This table holds the density, mean nearest-neighbour distance and formation energy that I calculated for 10 crystals that contain selenium. The calculations were done with r2SCAN in VASP. Unlike the other values, the mean atomic mass follows from the formula alone.

| crystal | structure | density (g/cm³) | mean nearest-neighbour distance (Å) | mean atomic mass (u) | formation energy (eV/atom) |
|---|---|---|---|---|---|
| TlAuSe2 | I-4m2 | 8.97 | 2.718 | 140 | −0.019 |
| AgTe2Se | I4/mmm | 7.09 | 2.905 | 111 | −0.010 |
| PbSeS | P4/mbm | 6.90 | 2.527 | 106 | −0.405 |
| Ag2Sb2TeSe3 | I4/mmm | 6.95 | 2.867 | 103 | −0.122 |
| MgHgSe2 | P6_3mc | 5.69 | 2.606 | 96 | −0.840 |
| Zn2TeSe | P3m1 | 5.47 | 2.505 | 84 | −0.671 |
| In2CuPSe2 | I-4m2 | 5.34 | 2.489 | 80 | −0.495 |
| Cu2ZnSnSe4 | I-42m | 5.63 | 2.439 | 78 | −0.475 |
| NaSc2AgSe4 | P4/mmm | 5.20 | 2.740 | 67 | −1.386 |
| ScAl2GaSe6 | R3 | 4.90 | 2.545 | 64 | −1.030 |

The largest value of formation energy in this set, −0.010 eV/atom, is that of AgTe2Se. The smallest, −1.386 eV/atom, is that of NaSc2AgSe4. The formation energy and the density tend to rise together: a higher formation energy usually comes with a higher density. An exception is In2CuPSe2: its formation energy (−0.495 eV/atom) is higher than that of MgHgSe2 (−0.840 eV/atom), yet its density (5.34 g/cm³) is lower than that of MgHgSe2 (5.69 g/cm³). Averaged over the 3 crystals that contain tellurium, the formation energy is −0.268 eV/atom, against −0.664 eV/atom for the remaining ones.